### Crystals that contain titanium: density and volume per atom

Each row gives density and volume per atom for one of 17 crystals that contain titanium. The values come from optB88-vdW calculations in CP2K.

```
crystal        structure  density (g/cm³)  volume per atom (Å³)
TiTeSe              P3m1             5.48                 25.69
Zr2HfTiSe8          P2/m             5.77                 24.93
TiSn3Se3S5            Pm             4.63                 23.97
Ti2Te2C           I4/mmm             5.17                 23.30
TiPtGe      half-Heusler             9.68                 18.05
Ti3AlSi2        P6_3/mmc             3.59                 17.47
TiMo                R-3m             7.36                 16.21
TiAl2               Cmmm             3.53                 15.97
TiPd                R-3m             8.08                 15.85
TiAl3             I4/mmm             3.38                 15.81
TiPd                Pmma             8.17                 15.68
Ti3RuOs2           P-3m1            11.72                 14.76
TiW3Si5               Cm             9.34                 14.62
Ti3AlB2         P6_3/mmc             3.82                 13.94
KLaTi2O6            Amm2             5.06                 12.14
Ti2Ta3NbC6            C2            10.19                 10.91
TiB2              P6/mmm             4.49                  8.57
```

For Ti3RuOs2 the density is 11.72 g/cm³, the highest value here. For TiAl3 it is 3.38 g/cm³, the lowest value. For these crystals, the density and the volume per atom appear unrelated. Density is the mean atomic mass divided by the volume per atom. With mass in u and volume in Å³, multiply by 1.6605 to get g/cm³.

Some of these crystals exist only on paper. Calculations like these cannot show whether all of them can be made.